# A table of density of states at the Fermi level and formation energy for crystals of space group C2/m

We calculated the density of states at the Fermi level and formation energy of 6 crystals of space group C2/m with PBE in the unnamed code, and the results are listed below.

```
crystal,DOS at the Fermi level (states/eV per atom),formation energy (eV/atom)
Ni5Pt,1.651,-0.04
Al4Co3,0.875,-0.23
CuAgPd2,0.516,-0.05
AgHgPd2,0.497,-0.08
Mn3NiTe4,0.468,-0.11
Nb2S5,0.025,-0.66
```

A higher density of states at the Fermi level mostly goes with a higher formation energy here, although the trend is not strict. Not all crystals follow this pattern. The density of states at the Fermi level is higher for Al4Co3 (0.875 states/eV per atom) than for AgHgPd2 (0.497 states/eV per atom), whereas the formation energy of Al4Co3 (-0.23 eV/atom) is lower than that of AgHgPd2 (-0.08 eV/atom).